For 15 crystals of space group Imma, density, formation energy and volume per atom were computed using PBEsol in GPAW, and the results are collected below. The column for mean atomic mass is taken from the formula of each crystal.

```
crystal   mean atomic mass (u)  density (g/cm³)  formation energy (eV/atom)  volume per atom (Å³)
SiGeC                    37.58             4.23                        0.69                 14.76
Cu4SiGe                  59.15             7.53                        0.01                 13.05
In2AsP                   83.88             6.52                       -0.05                 21.37
Ge4Se3S                  69.94             5.59                       -0.25                 20.77
TiSnTe4                 112.83             6.37                       -0.37                 29.42
PdSnS2                   72.31             5.74                       -0.43                 20.91
Zr4SiC                   67.50             5.76                       -0.43                 19.46
TiSnSe4                  80.41             5.54                       -0.69                 24.08
TiSnS4                   49.14             3.86                       -0.84                 21.15
ZrTaC2                   74.05            10.48                       -0.84                 11.73
HfSnS4                   70.91             5.16                       -0.96                 22.82
La2AsN                   91.69             6.53                       -1.19                 23.30
ZnCdGeO4                 44.92             6.45                       -1.49                 11.56
TiZnO3                   32.25             5.31                       -2.36                 10.09
BaZrO3                   55.31             6.30                       -3.38                 14.59
```

Of all entries, SiGeC has the highest formation energy (0.69 eV/atom) and BaZrO3 the lowest (-3.38 eV/atom). Plotted against each other, volume per atom and formation energy show no clear pattern for these crystals. Splitting the table, the 3 crystals that contain oxygen give a mean formation energy of -2.41 eV/atom, and the remaining ones -0.45 eV/atom.